Below are the work function and density of states near the Fermi level of 12 films that contain tantalum. None of these values is measured: each was calculated with RPBE, using VASP. Structural relaxation was done beforehand, with PBE.

| crystal | crystal structure | film | work function (eV) | DOS within 0.2 eV of the Fermi level (states/eV per atom) |
|---|---|---|---|---|
| TaNbWC3(010) | Imm2 | 6.7 Å | 3.6 | 0.50 |
| Ta2WMoSi8(010) | Cmm2 | 12.0 Å | 4.2 | 0.46 |
| TaPtWSi2Ge(100) | – | 8 Å, Pt at the surface | 4.7 | 0.67 |
| TaW(010) | Cmmm | 11.6 Å | 4.7 | 0.81 |
| Ta2AsP(010) | Imm2 | 8.5 Å | 4.6 | 0.66 |
| TaNbWSi6(001) | – | 13 Å, Nb at the surface | 3.8 | 0.54 |
| TaCo3Ir3Si3Ge2(100) | – | 14 Å, Ta at the surface | 3.9 | 0.46 |
| HfTaWSi6(001) | – | 13 Å, Hf at the surface | 3.3 | 0.43 |
| TaVWSi6(001) | – | 13 Å, V at the surface | 4.2 | 0.56 |
| TaNbC2(11-20) | R-3m | 9.5 Å | 3.7 | 0.38 |
| TiTaSi3Ge(100) | C2 | 8.5 Å | 4.1 | 0.53 |
| Ta2WSi6(001) | – | 13 Å, Ta at the surface | 4.0 | 0.58 |

As the density of states near the Fermi level becomes higher, the work function mostly becomes larger too, with some exceptions. Compare TaNbWSi6(001) with Ta2WMoSi8(010): TaNbWSi6(001) has the higher density of states near the Fermi level (0.54 states/eV per atom against 0.46 states/eV per atom) but the smaller work function (3.8 eV against 4.2 eV).